For 18 point defects in crystals that contain cadmium, the maximum atomic spin moment and maximum gap near the Fermi level below were calculated with r2SCAN using VASP. Structures had been relaxed with PBEsol before these calculations.

```
crystal      crystal structure                                                               defect  max. spin moment of an atom (μB)  max. gap near the Fermi level (eV)
Al2CdS4                    I-4                                         Cd vacancy, cell of 34 atoms                             0.258                                3.00
CdTe               zinc blende                                           Bi-doped, cell of 32 atoms                             0.180                                0.92
Mg3CdS4                    R3m  In-doped, −1.5% biaxial strain in the (111) plane, cell of 32 atoms                             0.254                                2.58
ZnCdO2                    P3m1                                         Cd vacancy, cell of 35 atoms                             0.328                                0.52
Be3CdSe3S                  R3m                                           Sb-doped, cell of 32 atoms                             0.253                                1.72
Zn2Cd3Se2S3                 Cm                                           Bi-doped, cell of 30 atoms                             0.413                                0.46
Cd5SeS4                     Cm                                           Mn-doped, cell of 30 atoms                             4.329                                1.16
MgZnCd2S4                 P3m1                                           Fe-doped, cell of 32 atoms                             3.444                                1.21
CdAs2O6                  P-31m                                           Mo-doped, cell of 27 atoms                             0.764                                2.04
MgCdSeS                    R3m                                            P-doped, cell of 28 atoms                             0.294                                1.47
Ba3CdF8                     Pm                           Ba vacancy (site 1 of 3), cell of 23 atoms                             0.449                                5.78
MgCdSn2O6                   R3                           Sn vacancy (site 2 of 2), cell of 39 atoms                             0.547                                1.78
CdSeO3                    Pnma                                                               25% Sb                             0.246                                2.24
CdTiO3                     R-3                                                              16.7% N                             0.542                                1.79
Cd2TeSe                    R3m                                           Bi-doped, cell of 28 atoms                             0.377                                0.32
MgZnCd2O4                   Pm                           Cd vacancy (site 2 of 2), cell of 31 atoms                             0.286                                1.11
CdSb2O6                  P-31m                                         Sb vacancy, cell of 26 atoms                             0.641                                0.73
Cd2Sb2O7                 Fd-3m                                         Sb vacancy, cell of 43 atoms                             0.762                                0.48
```

The maximum atomic spin moment ranges from 0.180 μB for Bi-doped CdTe to 4.329 μB for Mn-doped Cd5SeS4. Knowing the maximum gap near the Fermi level says little here about the maximum atomic spin moment.